**Comparing elastic constant C33, elastic constant C11 and volume per atom in crystals of space group P4/mmm that contain palladium**

Here we look at 17 crystals of space group P4/mmm that contain palladium. For each one, the table gives the elastic constant C33, elastic constant C11 and volume per atom, calculated with PET-OMat-S using UPET 0.3.1.

| crystal | C33 (GPa) | C11 (GPa) | volume per atom (Å³) |
|---|---|---|---|
| PdRu | 324.4 | 364.6 | 14.4 |
| PdRuSi2 | 221.9 | 295.0 | 13.5 |
| LiPdPt6 | 274.4 | 274.1 | 15.0 |
| Fe2CoPd5 | 203.0 | 263.0 | 14.1 |
| Mn5Co4Pd | 295.0 | 249.5 | 12.3 |
| Fe5Co3Pd2 | 229.7 | 233.8 | 12.4 |
| Fe2Pd5Pt | 205.3 | 209.1 | 14.7 |
| Mn2PdRh | 193.1 | 182.2 | 14.7 |
| CuPd2Sn | 182.6 | 172.1 | 15.8 |
| InAu2Pd | 147.4 | 147.0 | 18.0 |
| InPd2Sb | 114.8 | 129.9 | 18.9 |
| InPd2Sn | 116.0 | 128.3 | 18.6 |
| KPd2As2 | 80.4 | 115.3 | 20.6 |
| In4NiPd | 106.7 | 107.8 | 21.4 |
| BaPd2Sb2 | 74.0 | 107.4 | 25.9 |
| LiPd2Bi | 127.8 | 88.8 | 17.9 |
| Y2CdPdSn4 | 95.6 | 78.0 | 23.8 |

Of all the crystals in the table, BaPd2Sb2 has the largest volume per atom, at 25.9 Å³, and Mn5Co4Pd has the smallest volume per atom, at 12.3 Å³. Comparing any two crystals in the table, the one with the larger volume per atom will usually have the lower elastic constant C33. This is a general pattern rather than a rule without exceptions. One exception is given by LiPdPt6 and Fe2CoPd5, with values of volume per atom of 15.0 Å³ and 14.1 Å³ and values of elastic constant C33 of 274.4 GPa and 203.0 GPa. Here the crystal with the larger volume per atom, LiPdPt6, has the higher elastic constant C33. It helps to compare groups. Among the 3 crystals that contain cobalt, the volume per atom averages 12.9 Å³, whereas the remaining crystals average 18.1 Å³.